This table lists the formation energies of 10 crystals that contain silver, calculated with RPA@r2SCAN in VASP. Prior to these calculations, all structures had been relaxed using r2SCAN. Mean atomic masses are included for reference. They follow from the formula of each crystal.

| crystal | structure | mean atomic mass (u) | formation energy (eV/atom) |
|---|---|---|---|
| LiAl2AgO4 | P-6m2 | 29 | -2.5170 |
| ScAgO2 | R-3m | 46 | -2.4931 |
| AlAgO2 | P3m1 | 42 | -2.1576 |
| YAgS2 | P3m1 | 65 | -1.6173 |
| Ga2CuAgO4 | P-6m2 | 47 | -1.5048 |
| GaAgO2 | P3m1 | 52 | -1.3834 |
| AlAgS2 | P3m1 | 50 | -0.9736 |
| AlAgSe2 | P3m1 | 73 | -0.7097 |
| CuAg | WC type | 86 | 0.0986 |
| Ag2AsPN4 | I-4 | 47 | 0.2301 |

Across the table, the formation energy mostly rises with the mean atomic mass, though not in every case. The tendency does not hold for YAgS2 and Ag2AsPN4. Although the mean atomic mass of YAgS2 is higher (65 u compared with 47 u), its formation energy, -1.6173 eV/atom, is lower than that of Ag2AsPN4, 0.2301 eV/atom. The mean formation energy is -2.0112 eV/atom for the 5 crystals that contain oxygen and -0.5944 eV/atom for the rest of the table.

The data set includes crystals that exist only on paper. Whether each of them can be made is not something these calculations reveal.